We compute the change in volume per atom and distance to the site's neighbours of 9 point defects in crystals that contain hafnium with r2SCAN, using VASP, and collect the results in the table.

```
crystal     crystal structure                      defect  change in volume (%)  mean distance to neighbours (Å)
HfN                 rock salt                    12.5% Li                  -1.6                            2.277
Hf2SN2                  P-3m1  Ti-doped, cell of 30 atoms                  -1.0                            1.998
Hf2Ir                  I4/mcm                    12.5% Ag                   0.4                            2.840
Hf2TiIrSi4                 Pm                      25% Zr                   0.6                            2.667
HfCu2Te3                 C2/m  Zn-doped, cell of 24 atoms                   0.8                            2.845
Hf2InC               P6_3/mmc                     12.5% B                   0.9                            2.302
Zr3HfSi4S4               I4mm                      25% As                   1.4                            2.677
HfTa2C3                  Immm                     16.7% B                   1.5                            2.284
ZrHf3O8                  Pmm2                     12.5% N                   1.8                            2.102
```

Across the table, the change in volume per atom gives no clear guide to the distance to the site's neighbours.